Minimum direct gaps for crystals that contain iodine

For 7 crystals that contain iodine, minimum direct gaps were calculated with PBE+D3, using Quantum ESPRESSO 7.5. Atomic positions and cells were first relaxed with PBE+D3(BJ). The atomic mass column is taken from the chemical formula alone.

```
crystal         mean atomic mass (u)  minimum direct gap (eV)
LaIO (P4/nmm)                  93.94                    3.253
Bi2IBr (Cm)                   156.19                    0.418
MgPb3I8 (P2/m)                138.43                    2.547
Mg2IBr3 (P3m1)                 69.20                    3.026
CdI2 (R-3m)                   122.07                    2.390
BiSbI6 (R3)                   136.52                    2.160
CdGeI4 (Pm)                   115.44                    2.193
```

The mean atomic mass and the minimum direct gap tend to move in opposite directions: a higher mean atomic mass mostly comes with a smaller minimum direct gap. Compare MgPb3I8 and CdGeI4: the mean atomic mass is higher for MgPb3I8 (138.43 u, against 115.44 u), but the minimum direct gap is larger (2.547 eV, against 2.193 eV). LaIO has the largest minimum direct gap in the table, 3.253 eV, and Bi2IBr the smallest, 0.418 eV.